Computed net spin moment per atom and surface energy, films that contain manganese

The data set covers 8 films that contain manganese. Their net spin moment per atom and surface energy are computed values, from LDA calculations run in VASP.

```
crystal       crystal structure   film  net moment per atom (μB)  surface energy (J/m²)
Mn3Ga(0001)            P6_3/mmc  8.1 Å                      0.21                  2.059
MnFe2Si(110)            Heusler  7.7 Å                      0.53                  2.846
MnAl2Ni(110)             P4/mmm  3.9 Å                      0.58                  2.119
MnCo2Si(110)            Heusler  5.8 Å                      0.97                  2.541
MnZnTe2(001)               Pnnm  8.3 Å                      1.08                  0.486
MnCrGa2(110)            Heusler  6.2 Å                      1.16                  1.860
MnBi(11-20)           NiAs type  6.2 Å                      1.67                  1.111
MnS(110)              rock salt  8.5 Å                      1.78                  1.017
```

MnS(110) has the largest net spin moment per atom of all entries, at 1.78 μB. At the other end is Mn3Ga(0001), with 0.21 μB. There is a broad tendency for a larger net spin moment per atom to go with a lower surface energy. The trend does not hold for MnCo2Si(110) and Mn3Ga(0001). Although MnCo2Si(110) has the larger net spin moment per atom of the two (0.97 μB versus 0.21 μB), its surface energy of 2.541 J/m² is higher than that of Mn3Ga(0001) (2.059 J/m²).